Table of surface energy and mean nearest-neighbour distance for films with (001) faces

We ran r2SCAN calculations in the unnamed code for 8 films with (001) faces. The table shows the resulting surface energy and mean nearest-neighbour distance.

| crystal | crystal structure | film | surface energy (J/m²) | mean nearest-neighbour distance (Å) |
|---|---|---|---|---|
| ThN(001) | rock salt | 12.8 Å | 1.3 | 2.5101 |
| YC2(001) | I4/mmm | 12.3 Å | 1.1 | 1.6577 |
| MgF2(001) | rutile | 13.8 Å | 1.2 | 1.9405 |
| ScAs(001) | rock salt | 13.5 Å | 0.7 | 2.6999 |
| YS(001) | rock salt | 8.2 Å | 0.6 | 2.6758 |
| Li9BiSb2(001) | Immm | 20.8 Å | 0.6 | 2.7897 |
| CrBr2(001) | rutile | 3.7 Å | 0.2 | 2.5313 |
| RbReO4(001) | I4_1/a | 6.5 Å | 0.2 | 1.9248 |

Of all entries, Li9BiSb2(001) has the largest mean nearest-neighbour distance, 2.7897 Å. YC2(001) has the smallest one, 1.6577 Å. In these crystals, surface energy and mean nearest-neighbour distance do not appear to be related in any clear way.